Each of the 9 crystals of space group P1 that contain germanium below is given with its formation energy and band gap. These were calculated with PBEsol in VASP 6.6.1. Whether every crystal here can be made is not shown by such calculations. Some exist only on paper.

| crystal | formation energy (eV/atom) | band gap (eV) |
|---|---|---|
| SiGe3As4O2 | -0.46 | 0.5 |
| Ni2PtRuSi2Ge2 | -0.52 | 0.0 |
| Sc7Ga5Ge6O30 | -2.48 | 3.3 |
| TiGe2S2O4 | -1.55 | 2.3 |
| Hf3Si4GeO16 | -2.89 | 4.7 |
| Na8GeSnO6 | -1.46 | 1.8 |
| HfMn3Fe3Si5Ge | -0.54 | 0.0 |
| Ge3SnSe2S6 | -0.31 | 1.8 |
| ScGa11Ge6O30 | -1.94 | 2.7 |

Most pairs of crystals follow one pattern. The one with the larger band gap has the lower formation energy. Compare Ge3SnSe2S6 and HfMn3Fe3Si5Ge. The band gap is larger for Ge3SnSe2S6 (1.8 eV) than for HfMn3Fe3Si5Ge (0.0 eV). The formation energy is higher for Ge3SnSe2S6 (-0.31 eV/atom) than for HfMn3Fe3Si5Ge (-0.54 eV/atom). The 6 crystals that contain oxygen have a mean band gap of 2.5 eV. The rest average 0.6 eV.